## Calculated substitution energy, distance to the site's neighbours and change in volume per atom for point defects in crystals that contain lithium

Calculated with PBE in VASP: substitution energy, distance to the site's neighbours and change in volume per atom of 9 point defects in crystals that contain lithium.

| crystal | crystal structure | defect | substitution energy (eV) | mean distance to neighbours (Å) | change in volume (%) |
|---|---|---|---|---|---|
| Ba3Na2SrLi2H12 | P-4m2 | Pb-doped, cell of 40 atoms | 4.25 | 2.28 | 8.260 |
| LiNbO3 | R-3 | Na-doped, cell of 40 atoms | 0.39 | 2.33 | 2.173 |
| Li2HfWO6 | R3 | Pb-doped, cell of 40 atoms | 4.19 | 2.37 | 5.595 |
| NaLi7O4 | P-43m | Cd-doped, cell of 48 atoms | 3.15 | 2.43 | 2.990 |
| LiSnCl3 | R3c | Mg-doped, cell of 30 atoms | 1.28 | 2.54 | 0.874 |
| Li4Ga2PdPt | R3m | Si-doped, cell of 32 atoms | -0.15 | 2.55 | -1.073 |
| LiCl | wurtzite | Se-doped, cell of 36 atoms | 3.40 | 2.61 | 1.648 |
| Li2PtSb | F-43m | Bi-doped, cell of 32 atoms | 0.64 | 2.84 | 1.262 |
| Li6LaYBi4 | P2/m | Se-doped, cell of 24 atoms | -1.21 | 3.09 | -2.677 |

Se-doped Li6LaYBi4 has the largest distance to the site's neighbours in the table, 3.09 Å. Pb-doped Ba3Na2SrLi2H12 has the smallest, 2.28 Å. Crystals with a larger change in volume per atom mostly have a smaller distance to the site's neighbours. Se-doped LiCl and Mg-doped LiSnCl3 go against this. Se-doped LiCl has the larger change in volume per atom (1.648 % against 0.874 %), yet its distance to the site's neighbours is larger: 2.61 Å against 2.54 Å. The same break shows for Bi-doped Li2PtSb against Si-doped Li4Ga2PdPt. With the larger change in volume per atom, 1.262 % against -1.073 %, Bi-doped Li2PtSb still has a distance to the site's neighbours that is larger, 2.84 Å against 2.55 Å. Mean distance to the site's neighbours: 2.38 Å for the 3 crystals that contain oxygen, 2.65 Å for the others. Each defect is neutral, and its energy counts atoms exchanged with the pure elements.